## Table of product of resistivity and mean free path and density of states near the Fermi level for crystals of two elements

Calculations with LDA (VWN) in FLEUR gave product of resistivity and mean free path and density of states near the Fermi level for 13 crystals of two elements. The table collects the results. The structures used here come from an earlier relaxation with PBEsol. The column of mean atomic mass needs no calculation. The formula fixes it.

```
crystal           mean atomic mass (u)  resistivity × mean free path (×10⁻¹⁶ Ω m²)  DOS within 0.2 eV of the Fermi level (states/eV per atom)
YAs (rock salt)                   81.9                                      55.645                                                      0.117
WC (WC type)                      97.9                                      24.006                                                      0.150
MoC (WC type)                     54.0                                      16.011                                                      0.212
YRh (CsCl type)                   95.9                                      14.838                                                      0.533
TiH2 (I4/mmm)                     16.6                                      14.827                                                      0.388
MoSb (WC type)                   108.9                                      14.335                                                      0.488
LaSe (rock salt)                 108.9                                      11.745                                                      0.617
MoP (WC type)                     63.5                                      10.888                                                      0.385
YSe (rock salt)                   83.9                                      10.512                                                      0.494
ScS (rock salt)                   38.5                                       8.505                                                      0.511
HfN (rock salt)                   96.2                                       6.495                                                      0.305
CuIr (WC type)                   127.9                                       6.412                                                      1.186
CuIr (P4/mmm)                    127.9                                       4.398                                                      1.480
```

The table shows a tendency. As the product of resistivity and mean free path grows, the density of states near the Fermi level mostly falls. One exception is YRh. Its product of resistivity and mean free path of 14.838 ×10⁻¹⁶ Ω m² exceeds the 6.495 ×10⁻¹⁶ Ω m² of HfN. Its density of states near the Fermi level, 0.533 states/eV per atom, is nevertheless higher than the 0.305 states/eV per atom of HfN. The product of resistivity and mean free path hardly separates HfN (6.495 ×10⁻¹⁶ Ω m²) from CuIr (WC type) (6.412 ×10⁻¹⁶ Ω m²). The density of states near the Fermi level does, at 0.305 states/eV per atom against 1.186 states/eV per atom.